**Crystals of space group Amm2 that contain sulfur: volume per atom, density and band gap**

For 9 crystals of space group Amm2 that contain sulfur, we worked out the volume per atom, density and band gap. The method was PBE+D3, and the program was CP2K. The table shows the values. The mean atomic mass is fixed by the formula. The calculations do not change it.

| crystal | mean atomic mass (u) | volume per atom (Å³) | density (g/cm³) | band gap (eV) |
|---|---|---|---|---|
| CuBiS2 | 84.16 | 20.124 | 6.945 | 0.0 |
| Zn4Te2SeS | 78.47 | 24.854 | 5.243 | 0.9 |
| Cd4SeS3 | 78.10 | 26.399 | 4.913 | 0.8 |
| ZnCd3SeS3 | 72.22 | 24.820 | 4.832 | 1.0 |
| Zn2Cd2SeS3 | 66.34 | 23.217 | 4.745 | 1.0 |
| Zn4Se3S | 66.31 | 22.029 | 4.998 | 1.3 |
| CuSbS2 | 62.36 | 19.123 | 5.415 | 0.0 |
| Zn3CdSeS3 | 60.46 | 21.775 | 4.611 | 1.1 |
| CuPS2 | 39.66 | 15.714 | 4.191 | 0.0 |

CuBiS2 has the highest density in the table, at 6.945 g/cm³. CuPS2 has the lowest density, at 4.191 g/cm³. Crystals with a higher density mostly have a higher mean atomic mass as well. This is a trend, not a strict rule. An exception is CuSbS2. Its density is higher than that of Cd4SeS3, at 5.415 g/cm³ against 4.913 g/cm³. Its mean atomic mass is lower, though, at 62.36 u against 78.10 u. The atoms of Cd4SeS3 are heavier than those of CuSbS2. Still, Cd4SeS3 has the lower density. This is because each atom takes more space, 26.399 Å³ against 19.123 Å³.